### Calculated formation energy and elastic constant C44 for crystals of space group P3m1

This table lists the formation energy and elastic constant C44 of 20 crystals of space group P3m1, as calculated with SevenNet-0 in SevenNet. The column for mean atomic mass is derived from the formula alone.

```json
[
  {"crystal": "LaScO3", "formation energy (eV/atom)": -3.38, "C44 (GPa)": 42, "mean atomic mass (u)": 46.37},
  {"crystal": "Al4SbAs2P", "formation energy (eV/atom)": -0.42, "C44 (GPa)": 21, "mean atomic mass (u)": 51.31},
  {"crystal": "MgZn3Se4", "formation energy (eV/atom)": -0.85, "C44 (GPa)": 18, "mean atomic mass (u)": 67.04},
  {"crystal": "Zn2Cd2TeSe3", "formation energy (eV/atom)": -0.61, "C44 (GPa)": 12, "mean atomic mass (u)": 90.01},
  {"crystal": "NbSi5C6", "formation energy (eV/atom)": -0.21, "C44 (GPa)": 80, "mean atomic mass (u)": 25.45},
  {"crystal": "YAlN2", "formation energy (eV/atom)": -1.25, "C44 (GPa)": 23, "mean atomic mass (u)": 35.98},
  {"crystal": "TaVN2", "formation energy (eV/atom)": -0.96, "C44 (GPa)": 18, "mean atomic mass (u)": 64.98},
  {"crystal": "GdScO3", "formation energy (eV/atom)": -3.44, "C44 (GPa)": 56, "mean atomic mass (u)": 50.04},
  {"crystal": "Zr2Cu3Ag", "formation energy (eV/atom)": 0.20, "C44 (GPa)": 32, "mean atomic mass (u)": 80.16},
  {"crystal": "CoNiRuGe6", "formation energy (eV/atom)": -0.20, "C44 (GPa)": 6, "mean atomic mass (u)": 72.72},
  {"crystal": "ScGaN2", "formation energy (eV/atom)": -1.04, "C44 (GPa)": 48, "mean atomic mass (u)": 35.67},
  {"crystal": "VFeC", "formation energy (eV/atom)": -0.26, "C44 (GPa)": 59, "mean atomic mass (u)": 39.60},
  {"crystal": "TaVC", "formation energy (eV/atom)": -0.52, "C44 (GPa)": 64, "mean atomic mass (u)": 81.30},
  {"crystal": "AlAuTe2", "formation energy (eV/atom)": -0.30, "C44 (GPa)": 8, "mean atomic mass (u)": 119.79},
  {"crystal": "MgZn5Cd2Se8", "formation energy (eV/atom)": -0.75, "C44 (GPa)": 14, "mean atomic mass (u)": 75.49},
  {"crystal": "Ti2Cr2SiC3", "formation energy (eV/atom)": -0.47, "C44 (GPa)": 76, "mean atomic mass (u)": 32.98},
  {"crystal": "YScN2", "formation energy (eV/atom)": -1.68, "C44 (GPa)": 85, "mean atomic mass (u)": 40.47},
  {"crystal": "Al2PN", "formation energy (eV/atom)": -0.73, "C44 (GPa)": 40, "mean atomic mass (u)": 24.74},
  {"crystal": "Al2Cu2Au3Sn2", "formation energy (eV/atom)": -0.15, "C44 (GPa)": 4, "mean atomic mass (u)": 112.15},
  {"crystal": "Cd2SeS", "formation energy (eV/atom)": -0.63, "C44 (GPa)": 13, "mean atomic mass (u)": 83.96}
]
```

Crystals with a higher elastic constant C44 mostly have a lower mean atomic mass. Not every pair follows this. For TaVC, the elastic constant C44 is higher than for YAlN2 (64 GPa against 23 GPa), but the mean atomic mass is higher (81.30 u against 35.98 u).

The comparison of YScN2 with Al2PN gives one more exception. Here YScN2 shows the higher elastic constant C44, 85 GPa against 40 GPa, whereas its mean atomic mass of 40.47 u is higher than the value of 24.74 u for Al2PN. Elastic constant C44 ranges from 4 GPa for Al2Cu2Au3Sn2 to 85 GPa for YScN2. Averaged over the 4 crystals that contain carbon, the elastic constant C44 is 70 GPa. For the rest it is 28 GPa.